The table lists Young's modulus, bulk modulus and mean nearest-neighbour distance for 11 crystals of space group C2/m, all calculated with MACE-MPA-0 in MACE 0.3.16.

```json
[
  {"crystal": "ZrV2N3", "Young's modulus (GPa)": 226.5, "bulk modulus (GPa)": 206.12, "mean nearest-neighbour distance (Å)": 2.028},
  {"crystal": "Mg8ZnCdO10", "Young's modulus (GPa)": 228.5, "bulk modulus (GPa)": 146.57, "mean nearest-neighbour distance (Å)": 2.105},
  {"crystal": "TiNbN2", "Young's modulus (GPa)": 340.5, "bulk modulus (GPa)": 281.99, "mean nearest-neighbour distance (Å)": 2.123},
  {"crystal": "MgZn6O7", "Young's modulus (GPa)": 184.7, "bulk modulus (GPa)": 176.27, "mean nearest-neighbour distance (Å)": 2.151},
  {"crystal": "LuYO3", "Young's modulus (GPa)": 136.9, "bulk modulus (GPa)": 153.18, "mean nearest-neighbour distance (Å)": 2.230},
  {"crystal": "Y3Sc2GaN6", "Young's modulus (GPa)": 238.2, "bulk modulus (GPa)": 170.86, "mean nearest-neighbour distance (Å)": 2.275},
  {"crystal": "BaSc2ZrS4", "Young's modulus (GPa)": 86.4, "bulk modulus (GPa)": 58.55, "mean nearest-neighbour distance (Å)": 2.622},
  {"crystal": "Nb2Mo3", "Young's modulus (GPa)": 228.4, "bulk modulus (GPa)": 268.99, "mean nearest-neighbour distance (Å)": 2.758},
  {"crystal": "K2LaLuS4", "Young's modulus (GPa)": 61.2, "bulk modulus (GPa)": 39.00, "mean nearest-neighbour distance (Å)": 2.867},
  {"crystal": "TlBiTeSe", "Young's modulus (GPa)": 37.7, "bulk modulus (GPa)": 29.00, "mean nearest-neighbour distance (Å)": 3.121},
  {"crystal": "Sn3Pb4Te7", "Young's modulus (GPa)": 51.6, "bulk modulus (GPa)": 37.35, "mean nearest-neighbour distance (Å)": 3.226}
]
```

Of the crystals listed, Sn3Pb4Te7 had the largest mean nearest-neighbour distance, 3.226 Å, and ZrV2N3 the smallest mean nearest-neighbour distance, 2.028 Å. A tendency showed between mean nearest-neighbour distance and Young's modulus: as one rose, the other mostly fell. The comparison of Y3Sc2GaN6 with ZrV2N3 ran the other way. With 2.275 Å against 2.028 Å, Y3Sc2GaN6 had the larger mean nearest-neighbour distance, yet its Young's modulus of 238.2 GPa was higher than the 226.5 GPa of ZrV2N3. Another exception was found for Nb2Mo3 and LuYO3. The mean nearest-neighbour distance of Nb2Mo3 was larger (2.758 Å against 2.230 Å for LuYO3), but its Young's modulus of 228.4 GPa was higher than the 136.9 GPa of LuYO3. The mean nearest-neighbour distance was almost equal for TiNbN2 and MgZn6O7, at 2.123 Å and 2.151 Å, while the Young's modulus differed clearly, at 340.5 GPa and 184.7 GPa.